# Computed mean nearest-neighbour distance and density of states near the Fermi level for crystals of two elements

We report here the mean nearest-neighbour distance and density of states near the Fermi level of 10 crystals of two elements, each calculated with PBE+D3(BJ) in VASP.

| crystal | structure | mean nearest-neighbour distance (Å) | DOS within 0.2 eV of the Fermi level (states/eV per atom) |
|---|---|---|---|
| WO2 | rutile | 1.98 | 0.29 |
| NaZn2 | P6/mmm | 2.74 | 0.31 |
| TaSe2 | C2/m | 2.56 | 0.42 |
| CuS2 | Pnnm | 2.16 | 0.42 |
| NaSn2 | Fmmm | 3.14 | 0.44 |
| In4Te3 | R-3m | 3.07 | 0.47 |
| MgN2 | I4/mmm | 1.55 | 0.51 |
| BiI2 | I4/mmm | 3.36 | 0.58 |
| VS2 | CdI2 type | 2.33 | 0.68 |
| MoN | zinc blende | 2.00 | 1.02 |

MoN shows the highest density of states near the Fermi level in the set, 1.02 states/eV per atom, and WO2 the lowest, 0.29 states/eV per atom. For these crystals, knowing the density of states near the Fermi level gives little indication of the mean nearest-neighbour distance.